Here we look at 7 crystals of space group P-4m2. For each one the table gives formation energy, volume per atom and density, calculated with MACE-MPA-0+D3(BJ) using MACE.

| crystal | formation energy (eV/atom) | volume per atom (Å³) | density (g/cm³) |
|---|---|---|---|
| YInN2 | -0.75 | 17.115 | 5.621 |
| LaNbO4 | -2.99 | 12.436 | 6.583 |
| YNbO4 | -3.10 | 11.544 | 5.893 |
| CdHgI4 | -0.74 | 40.125 | 5.660 |
| InAuSe2 | -0.26 | 27.576 | 7.071 |
| CdCl2 | -1.20 | 29.279 | 3.466 |
| ZrGeO4 | -2.50 | 10.823 | 5.826 |

Most crystals with a higher formation energy also have a larger volume per atom. This is a tendency, not a strict rule. The tendency does not hold everywhere. Take YInN2 and CdCl2. The formation energy of YInN2 is -0.75 eV/atom and that of CdCl2 is -1.20 eV/atom, so YInN2 has the higher formation energy. Even so, the volume per atom of YInN2 is smaller than that of CdCl2, 17.115 Å³ compared with 29.279 Å³.

It helps to look at a subset. Among the crystals, 3 contain oxygen. Their mean volume per atom is 11.601 Å³, against 28.524 Å³ for the remaining ones. The formation energy alone does not fix the volume per atom. YInN2 and CdHgI4 have a similar formation energy, -0.75 eV/atom and -0.74 eV/atom, and still a clearly different volume per atom, 17.115 Å³ and 40.125 Å³.